Films with (010) faces: density of states near the Fermi level, work function and mean nearest-neighbour distance

For 14 films with (010) faces, the density of states near the Fermi level, work function and mean nearest-neighbour distance were calculated in the unnamed code with PBEsol. The results are tabulated here.

| crystal | crystal structure | film | DOS within 0.2 eV of the Fermi level (states/eV per atom) | work function (eV) | mean nearest-neighbour distance (Å) |
|---|---|---|---|---|---|
| ThReB4(010) | Cmmm | 4.8 Å | 0.78 | 3.30 | 2.023 |
| HfTi3N4(010) | C2/m | 4.6 Å | 0.58 | 3.32 | 2.051 |
| WMo4C5(010) | – | 14 Å, Mo at the surface | 0.36 | 4.31 | 2.141 |
| HfTaNbC3(010) | Imm2 | 4.5 Å | 0.39 | 3.29 | 2.158 |
| CoCuSi2(010) | Pmc2_1 | 16.9 Å | 0.43 | 4.07 | 2.281 |
| Co2CuAuSi4(010) | – | 11 Å, Au at the surface | 0.53 | 4.33 | 2.297 |
| Co2CuAgSi4(010) | – | 11 Å, Ag at the surface | 0.45 | 3.72 | 2.302 |
| FeCo(010) | Imma | 4.0 Å | 0.92 | 4.85 | 2.327 |
| NiCu2(010) | Immm | 3.5 Å | 1.04 | 4.98 | 2.412 |
| Fe2Ni(010) | Immm | 6.8 Å | 1.05 | 4.57 | 2.428 |
| NiCu2Pt(010) | Cm | 4.0 Å | 0.93 | 4.82 | 2.445 |
| Ni3Ag2Sn2(010) | Cm | 6.0 Å | 0.72 | 4.52 | 2.494 |
| RhIr3(010) | C2/m | 5.4 Å | 1.86 | 5.01 | 2.543 |
| AgAu3(010) | C2/m | 5.7 Å | 0.36 | 4.85 | 2.756 |

A larger mean nearest-neighbour distance mostly goes with a larger work function in this table. Ni3Ag2Sn2(010) has a larger mean nearest-neighbour distance than FeCo(010) (2.494 Å against 2.327 Å). Its work function is nevertheless smaller: 4.52 eV against 4.85 eV.